### Mean nearest-neighbour distance and density of states at the Fermi level of crystals that contain rhenium, calculated values

This brief covers 10 crystals that contain rhenium. Their mean nearest-neighbour distance and density of states at the Fermi level, as listed in the table, were calculated with PBE+D3(BJ) in VASP. The mean atomic mass column follows from the formulas and is not an outcome of the calculations.

| crystal | mean atomic mass (u) | mean nearest-neighbour distance (Å) | DOS at the Fermi level (states/eV per atom) |
|---|---|---|---|
| ReTeSe (R3m) | 130.9 | 2.584 | 0.825 |
| Re2TeSe3 (P3m1) | 122.8 | 2.549 | 0.804 |
| ReTeS (P-6m2) | 115.3 | 2.554 | 0.787 |
| ReSeS (P6_3mc) | 99.1 | 2.437 | 0.767 |
| ReSeS (R3m) | 99.1 | 2.437 | 0.705 |
| ReSeS (P-3m1) | 99.1 | 2.434 | 0.618 |
| ReWSe2S2 (P3m1) | 98.7 | 2.442 | 0.533 |
| ReSnSe2S2 (P3m1) | 87.8 | 2.545 | 0.487 |
| ReMoSe2S2 (P-6m2) | 84.0 | 2.469 | 0.402 |
| ReMoSe2S2 (P3m1) | 84.0 | 2.438 | 0.517 |

As a rule, though not without exception, the crystals with a higher mean atomic mass also show a higher density of states at the Fermi level. The tendency does not hold for ReSnSe2S2 compared with ReMoSe2S2 (P3m1). Although the mean atomic mass of ReSnSe2S2 is higher, 87.8 u as opposed to 84.0 u, its density of states at the Fermi level of 0.487 states/eV per atom is lower than the 0.517 states/eV per atom of ReMoSe2S2 (P3m1). Averaged over the 3 crystals that contain tellurium, the density of states at the Fermi level is 0.805 states/eV per atom. For the remaining crystals the mean is 0.576 states/eV per atom. ReSeS (R3m) (mean atomic mass 99.1 u, density of states at the Fermi level 0.705 states/eV per atom) and ReWSe2S2 (mean atomic mass 98.7 u, density of states at the Fermi level 0.533 states/eV per atom) are nearly matched in the first property and distinct in the second. The highest density of states at the Fermi level in the table belongs to ReTeSe (0.825 states/eV per atom). The lowest belongs to ReMoSe2S2 (P-6m2) (0.402 states/eV per atom).